**Table of volume per atom, maximum zone-centre phonon frequency without LO shift, formation energy and density for crystals of three elements**

The table below lists the volume per atom, maximum zone-centre phonon frequency without LO shift, formation energy and density of 10 crystals of three elements, all calculated with rev-vdW-DF2 in CP2K 2026.2.

| crystal | volume per atom (Å³) | max. phonon at Γ, no LO shift (cm⁻¹) | formation energy (eV/atom) | density (g/cm³) |
|---|---|---|---|---|
| TaPbSe2 (P-6m2) | 24.989 | 270.9 | −0.675 | 9.1 |
| Au2ICl (P4mm) | 26.112 | 181.2 | −0.028 | 8.8 |
| RuPbN2 (R3m) | 16.303 | 567.8 | 0.545 | 8.6 |
| GeSnTe2 (R3m) | 31.090 | 149.2 | −0.221 | 6.0 |
| GaAlN2 (R-3m) | 9.107 | 670.3 | −0.766 | 5.7 |
| YSc2N3 (Immm) | 12.507 | 544.0 | −2.072 | 4.9 |
| TiSeS (P3m1) | 20.412 | 353.2 | −1.347 | 4.3 |
| ZrSnS4 (P2/m) | 22.867 | 319.7 | −1.036 | 4.1 |
| Al2SeS (P-6m2) | 23.487 | 475.6 | −0.909 | 2.9 |
| K2PdCl4 (P4/mmm) | 28.679 | 320.7 | −1.547 | 2.7 |

In the maximum zone-centre phonon frequency without LO shift column the two ends are GaAlN2 and GeSnTe2: GaAlN2 has the highest maximum zone-centre phonon frequency without LO shift with 670.3 cm⁻¹, and GeSnTe2 the lowest maximum zone-centre phonon frequency without LO shift with 149.2 cm⁻¹. Crystals with a larger volume per atom tend to have a lower maximum zone-centre phonon frequency without LO shift, though this is not a strict rule. An example that breaks the trend is K2PdCl4, which has a larger volume per atom than TaPbSe2 (28.679 Å³ and 24.989 Å³) but a maximum zone-centre phonon frequency without LO shift that is higher (320.7 cm⁻¹ and 270.9 cm⁻¹). Averaged over the 3 crystals that contain nitrogen, the maximum zone-centre phonon frequency without LO shift is 594.0 cm⁻¹. For the remaining crystals the average is 295.8 cm⁻¹.